Calculated defect formation energy and maximum shift of a host atom for point defects in crystals that contain yttrium

Here are 9 point defects in crystals that contain yttrium. For each I give the defect formation energy and maximum shift of a host atom as I calculated them at the SevenNet-l3i5 level with SevenNet.

| crystal | crystal structure | defect | defect formation energy (eV) | max. shift of a host atom (Å) |
|---|---|---|---|---|
| Y2Te2S | – | S-on-Te antisite, sheet, cell of 35 atoms | −1.2 | 0.06 |
| YSc2InN4 | C2/m | Sc-on-Y antisite, cell of 32 atoms | −0.4 | 0.08 |
| YCI | – | I vacancy, sheet, cell of 23 atoms | 2.0 | 0.11 |
| YH2Cl | P6/mmm | Cl vacancy, cell of 31 atoms | 3.5 | 0.11 |
| YAu | CsCl type | Y vacancy, cell of 31 atoms | 0.0 | 0.18 |
| YSc6AlN8 | C2/m | N vacancy (next to 1 Al, 4 Sc and 1 Y), cell of 31 atoms | 3.3 | 0.21 |
| LuY3O6 | R3 | F interstitial, cell of 31 atoms | −1.3 | 0.25 |
| LaYCu2Sb4 | P4mm | B interstitial, cell of 33 atoms | 2.2 | 0.31 |
| NaYS2 | R-3m | Na interstitial, cell of 29 atoms | 0.6 | 0.48 |

I looked for a trend between maximum shift of a host atom and defect formation energy, but the values look scattered. I get the highest defect formation energy for the Cl vacancy in YH2Cl (3.5 eV) and the lowest defect formation energy for the F interstitial in LuY3O6 (−1.3 eV).

I treated the defects as neutral and took the pure elements as the source and sink of exchanged atoms.